## Table of band gap, surface energy, mean nearest-neighbour distance and work function for films with (11-20) faces

For each of 19 films with (11-20) faces, the table gives band gap, surface energy, mean nearest-neighbour distance and work function. The values come from calculations with PBE, carried out in VASP.

| crystal | crystal structure | film | band gap (eV) | surface energy (J/m²) | mean nearest-neighbour distance (Å) | work function (eV) |
|---|---|---|---|---|---|---|
| VAlC2(11-20) | P3m1 | 5.1 Å | 0.000 | 1.75 | 1.88 | 4.08 |
| CoPdO2(11-20) | R-3m | 8.6 Å | 0.000 | 1.41 | 1.91 | 4.69 |
| TaSiC2(11-20) | P3m1 | 9.7 Å | 0.000 | 1.82 | 1.92 | 3.99 |
| Nb2CN(11-20) | P3m1 | 5.0 Å | 0.000 | 1.31 | 2.01 | 3.90 |
| TaVN2(11-20) | P-6m2 | 5.7 Å | 0.000 | 2.85 | 2.01 | 4.21 |
| Ti2CN(11-20) | R-3m | 6.1 Å | 0.000 | 3.09 | 2.01 | 3.68 |
| CoNiAs2(11-20) | P-3m1 | 9.0 Å | 0.000 | 1.00 | 2.33 | 4.97 |
| ZnCuSe2(11-20) | R3m | 5.9 Å | 0.000 | 0.41 | 2.37 | 5.62 |
| IrRuSi4(11-20) | R-3m | 4.0 Å | 0.000 | 1.19 | 2.38 | 4.72 |
| Ta2AsP(11-20) | P-6m2 | 6.7 Å | 0.000 | 2.15 | 2.51 | 4.43 |
| CuRh(11-20) | WC type | 8.0 Å | 0.000 | 1.80 | 2.53 | 4.46 |
| Al2NiAg(11-20) | R3m | 4.3 Å | 0.000 | 1.14 | 2.53 | 4.27 |
| CuAuSn2(11-20) | P-3m1 | 8.6 Å | 0.000 | 0.67 | 2.70 | 4.42 |
| AuPd(11-20) | R-3m | 4.3 Å | 0.000 | 1.30 | 2.77 | 5.02 |
| AgAu(11-20) | WC type | 7.3 Å | 0.000 | 0.89 | 2.81 | 4.69 |
| Ag(11-20) | hcp | 4.4 Å | 0.000 | 0.88 | 2.84 | 4.26 |
| TlBiSe2(11-20) | R-3m | 6.5 Å | 0.000 | 0.46 | 2.99 | 4.32 |
| Bi(11-20) | R-3m | 11.5 Å | 0.000 | 0.35 | 3.01 | 4.22 |
| BaNa9(11-20) | P-6m2 | 7.8 Å | 0.000 | 0.21 | 3.63 | 2.62 |

Crystals with a larger mean nearest-neighbour distance tend to have a lower surface energy. The tendency does not hold in every case. Compare AuPd(11-20) and ZnCuSe2(11-20): the former has the larger mean nearest-neighbour distance (2.77 Å against 2.37 Å), but its surface energy is higher (1.30 J/m² against 0.41 J/m²). The mean nearest-neighbour distance is largest for BaNa9(11-20) (3.63 Å) and smallest for VAlC2(11-20) (1.88 Å).